**Density of states near the Fermi level and outward shift of the neighbours for a set of point defects in crystals that contain tellurium: calculated values**

The table below lists the density of states near the Fermi level and outward shift of the neighbours of 13 point defects in crystals that contain tellurium, calculated with PBE in VASP 6.6.1.

\begin{tabular}{lrrrr}
\hline
crystal & crystal structure & defect & DOS within 0.4 eV of the Fermi level (states/eV per atom) & mean outward shift of neighbours (Å) \\
\hline
CuBiTeO & P4/nmm & Te vacancy, cell of 31 atoms & 0.15 & -0.32 \\
Pt2SnTe6 & P-3m1 & Pt-on-Te antisite (site 2 of 3), cell of 36 atoms & 0.41 & -0.29 \\
GeSb2Te4 & R-3m & Ge-on-Te antisite (next to 3 Sb and 3 Te), cell of 28 atoms & 0.43 & -0.16 \\
AgInTe2 & R3m & In vacancy, cell of 27 atoms & 0.35 & -0.16 \\
CdSnTe2 & Cmmm & Sn-on-Te antisite (site 4 of 4), cell of 24 atoms & 0.31 & -0.07 \\
Re3MoTe4S4 & R3m & Mo-on-Te antisite (next to 3 Re), cell of 24 atoms & 0.30 & -0.03 \\
IrTe2 & Pa-3 & Ir vacancy, cell of 23 atoms & 0.52 & -0.02 \\
TiCdNiTe4 & – & Cd-on-Te antisite (next to 3 Ni and 3 Ti), sheet, cell of 28 atoms & 0.81 & 0.06 \\
ZrTiPTe2 & – & Te vacancy (next to 2 Ti and 1 Zr), sheet, cell of 19 atoms & 0.53 & 0.13 \\
PdPtTe2Se2 & Pm & Pt vacancy, cell of 23 atoms & 0.45 & 0.15 \\
CuTe2 & Pa-3 & Te vacancy, cell of 23 atoms & 0.59 & 0.16 \\
NiTe2 & CdI2 type & Te-on-Ni antisite, cell of 27 atoms & 0.54 & 0.30 \\
NiSbTe4 & P2/m & Sb-on-Ni antisite, cell of 24 atoms & 0.57 & 0.36 \\
\hline
\end{tabular}

The largest outward shift of the neighbours in the table belongs to the Sb-on-Ni antisite in NiSbTe4 (0.36 Å), the smallest to the Te vacancy in CuBiTeO (-0.32 Å). There is a general tendency for the density of states near the Fermi level to be higher in crystals with a larger outward shift of the neighbours. One departure from the trend concerns the Mo-on-Te antisite in Re3MoTe4S4 and the Pt-on-Te antisite in Pt2SnTe6. With an outward shift of the neighbours of -0.03 Å, the Mo-on-Te antisite in Re3MoTe4S4 lies above the Pt-on-Te antisite in Pt2SnTe6 at -0.29 Å, but its density of states near the Fermi level, 0.30 states/eV per atom, is lower than that of the Pt-on-Te antisite in Pt2SnTe6, 0.41 states/eV per atom. Dividing the table into the 3 crystals that contain nickel and the remainder gives mean outward shifts of the neighbours of 0.24 Å and -0.06 Å, respectively.